For 13 crystals of space group P4/mmm, we calculated the densities of states near the Fermi level with PBE, running VASP. Here is what came out. The mean atomic mass needs no calculation, since the formula fixes it.

```
crystal     DOS within 0.2 eV of the Fermi level (states/eV per atom)  mean atomic mass (u)
AlAgRe2                                                          0.94                126.82
ZnPb3Te2S2                                                       0.26                125.79
Ba3CaAs2O                                                        0.21                 88.27
Ba2NbAlSe6                                                       0.30                 86.84
LuGa5Co                                                          0.30                 83.22
ZrTaSiC                                                          0.40                 78.07
Cu6SnSb                                                          0.29                 77.72
Li2PbSbN                                                         0.65                 71.37
Ba2TaPO6                                                         0.05                 58.26
SrCaCd2O4                                                        0.09                 52.06
Nd2TiAlO6                                                        1.07                 45.93
Al4CuRu                                                          0.36                 45.42
Ca2VMnO6                                                         0.21                 28.20
```

The density of states near the Fermi level and the mean atomic mass don't seem to be connected in any clear way here. At the top end of the density of states near the Fermi level column is Nd2TiAlO6 (1.07 states/eV per atom), and at the bottom end is Ba2TaPO6 (0.05 states/eV per atom).